For 8 films that contain phosphorus, we calculated the electron affinity, ionisation energy and minimum direct gap with MS2, using VASP, and the results are collected in the table below. The crystal structures used here had been relaxed beforehand with a different method, PBEsol.

\begin{tabular}{lrrrrr}
\hline
crystal & crystal structure & film & electron affinity (eV) & ionisation energy (eV) & minimum direct gap (eV) \\
\hline
B4PN3(010) & Cm & 5.4 Å & 2.830 & 5.9 & 3.0 \\
Al2GaP2N(11-20) & P3m1 & 3.6 Å & 3.665 & 5.8 & 2.2 \\
AlGa4AsP4(100) & Imm2 & 7.8 Å & 4.167 & 5.5 & 1.9 \\
AlGaPN(11-20) & P3m1 & 5.2 Å & 3.940 & 5.5 & 1.9 \\
Al2GaIn3As3P3(010) & Cm & 18.4 Å & 4.106 & 5.4 & 1.7 \\
ZnSnP2(110) & I-42d & 7.9 Å & 4.511 & 5.3 & 1.3 \\
Ge15P2N18(0001) & – & 8 Å, P at the surface & 4.643 & 5.9 & 1.3 \\
AlGaInP3(11-20) & P3m1 & 5.9 Å & 4.926 & 5.7 & 0.8 \\
\hline
\end{tabular}

Crystals with a larger minimum direct gap tend to have a smaller electron affinity. The trend does not hold for AlGa4AsP4(100) and Al2GaIn3As3P3(010). Although the minimum direct gap of AlGa4AsP4(100), 1.9 eV, is larger than that of Al2GaIn3As3P3(010), 1.7 eV, its electron affinity is larger, at 4.167 eV against 4.106 eV.

Among these crystals, AlGaInP3(11-20) has the largest electron affinity at 4.926 eV, while B4PN3(010) has the smallest at 2.830 eV. For the 4 crystals that contain nitrogen, the mean electron affinity comes to 3.769 eV, against 4.428 eV for all others.